# Density of states near the Fermi level and work function of films that contain zirconium

Listed below are 14 films that contain zirconium, each with its density of states near the Fermi level and work function, all calculated with LDA as implemented in SIESTA 5.4.2. Prior to these calculations, all structures were relaxed with PBEsol.

```
crystal           crystal structure                    film  DOS within 0.2 eV of the Fermi level (states/eV per atom)  work function (eV)
ZrHf2Ti2N5(010)                Imm2                   4.4 Å                                                       0.56                2.51
Zr3TiW2C6(11-20)                  –  9 Å, Ti at the surface                                                       0.38                2.96
Zr2Hf2CN3(11-20)              P-3m1                   4.7 Å                                                       0.70                3.24
Zr2Si(101)                   I4/mcm                   4.1 Å                                                       1.06                3.25
Zr4ZnPt(100)                   C2/m                  10.9 Å                                                       1.17                3.26
Zr2Ir(101)                   I4/mcm                   8.5 Å                                                       1.08                3.46
ZrTaC2(11-20)                  R-3m                   8.0 Å                                                       0.29                3.56
Zr3Al(111)               Cu3Au type                   5.0 Å                                                       1.86                3.77
ZrTa2C3(001)                 I4/mmm                  13.5 Å                                                       0.34                3.83
Zr2ZnAl2Ni(010)                C2/m                   7.6 Å                                                       0.92                3.87
ZrTiSi2Ge2(100)                  C2                   8.7 Å                                                       0.52                4.09
ZrAlCu2(110)                Heusler                   6.6 Å                                                       0.62                4.25
ZrTiSi4(010)                   Amm2                   5.4 Å                                                       0.79                4.34
ZrTaIr2Si2(100)              Pmn2_1                   5.8 Å                                                       0.86                4.47
```

In these data, knowledge of the density of states near the Fermi level gives little indication of the work function. Separating out the 4 crystals that contain carbon gives a mean density of states near the Fermi level of 0.43 states/eV per atom for this group and 0.94 states/eV per atom for the others. The density of states near the Fermi level ranges from 0.29 states/eV per atom for ZrTaC2(11-20) to 1.86 states/eV per atom for Zr3Al(111).